Computed band gap and minimum optical phonon frequency for crystals that contain tellurium

Here are the band gap and minimum optical phonon frequency of 13 crystals that contain tellurium, as obtained from PBEsol calculations with GPAW.

```
crystal        structure  band gap (eV)  min. optical phonon at Γ (cm⁻¹)
Sn2TeS            P4/mmm           0.00                              -98
BaTe2             I4/mcm           0.22                              -33
HgTe              P3_221           0.30                               22
ZnHg2Te3              C2           0.32                               27
Cd5TeSe2S2          Imm2           0.25                               32
Zn2TeS            P6_3mc           0.25                               34
BeCd2Te2S          I-4m2           0.95                               47
KNaGa2Te4           I422           0.33                               51
SrHfSb2Te2          P4mm           0.00                               51
InBiTe2             R-3m           0.00                               55
VCu3Te4            P-43m           0.54                               61
Sc2Te3              C2/c           0.00                               67
Rb2Te       antifluorite           1.91                               72
```

Sorting by band gap does not put the minimum optical phonon frequency in any recognizable order. Negative entries in this table are imaginary frequencies written with a minus sign. Their presence shows that the structure is not stable as given.